**Calculated effective electron mass and band gap for a set of crystals of three elements**

Here we give the effective electron mass and band gap for 10 crystals of three elements. These are calculated values, obtained with PBE+U in GPAW. The crystal structures used here had been relaxed beforehand with PBEsol. Keep in mind that the mean atomic mass is taken from the formula and is not an output of the calculations.

<table>
<tr><th>crystal</th><th>structure</th><th>mean atomic mass (u)</th><th>electron mass (mₑ)</th><th>band gap (eV)</th></tr>
<tr><td>VGaO4</td><td>Cmmm</td><td>30.78</td><td>0.76</td><td>0.772</td></tr>
<tr><td>Cu4SO</td><td>P-43m</td><td>50.37</td><td>0.50</td><td>1.602</td></tr>
<tr><td>CoP2O6</td><td>P4_2/mnm</td><td>24.10</td><td>0.44</td><td>1.690</td></tr>
<tr><td>Cu2SiO3</td><td>Cmc2_1</td><td>33.86</td><td>0.62</td><td>1.750</td></tr>
<tr><td>WSnO5</td><td>Pmc2_1</td><td>54.65</td><td>0.53</td><td>1.830</td></tr>
<tr><td>Nb2CoO6</td><td>P4_2/mnm</td><td>37.86</td><td>1.80</td><td>1.897</td></tr>
<tr><td>K2AgF3</td><td>P-3m1</td><td>40.51</td><td>0.69</td><td>2.122</td></tr>
<tr><td>TiWO5</td><td>Pmc2_1</td><td>44.53</td><td>0.91</td><td>2.167</td></tr>
<tr><td>CaTa2O6</td><td>P4_2/mnm</td><td>55.33</td><td>2.33</td><td>2.723</td></tr>
<tr><td>Ta2ZnO6</td><td>P4_2/mnm</td><td>58.14</td><td>0.94</td><td>2.922</td></tr>
</table>

CoP2O6 and CaTa2O6 mark the lower and upper limits of the effective electron mass, with 0.44 mₑ and 2.33 mₑ respectively. In this set, a larger band gap generally comes with a larger effective electron mass, although the relation is not strict. The rule does not hold for every pair. Although WSnO5 has the larger band gap (1.830 eV, compared with 0.772 eV for VGaO4), its effective electron mass of 0.53 mₑ is smaller than the 0.76 mₑ of VGaO4. Likewise, TiWO5 has a larger band gap than Nb2CoO6 (2.167 eV and 1.897 eV), and yet the effective electron mass is smaller for TiWO5, with 0.91 mₑ as opposed to 1.80 mₑ for Nb2CoO6.